We calculated the mean nearest-neighbour distance and density of 18 crystals of four elements with PBEsol, using GPAW, and collected the results in the table below.

```
crystal     structure  mean nearest-neighbour distance (Å)  density (g/cm³)
NbW4MoC6        P-6m2                                2.186             13.2
Co2NiPtB2        Fmm2                                2.152             11.6
LiPdRhBi        F-43m                                2.756             11.0
HfMoN2F2        P-4m2                                2.151              8.7
ZrHfAl2Fe2      P-62m                                2.548              7.9
RbTlAu2O4        Amm2                                2.208              7.6
HfGe2SnO8        Cmm2                                1.934              7.2
InCdTeSe       P4/mmm                                2.917              7.1
LaAl2InO6         R32                                1.974              6.4
ZrTi3CrN5          Cm                                2.055              6.1
GaAgSeS           P-4                                2.401              5.3
CsCdI2Br         Pmm2                                3.061              5.1
Cs2CuBiBr6     P4/mmm                                2.880              5.0
LuScTi2O7          C2                                1.884              4.8
CsRbMg2F6      P4/mmm                                2.219              4.5
MgCdC2O6          R-3                                1.471              4.2
Na2MgGeO4        Pmm2                                2.024              4.1
Li4Zn4AsP3      P-43m                                2.475              4.0
```

The values gave no indication of a clear link between the density and the mean nearest-neighbour distance.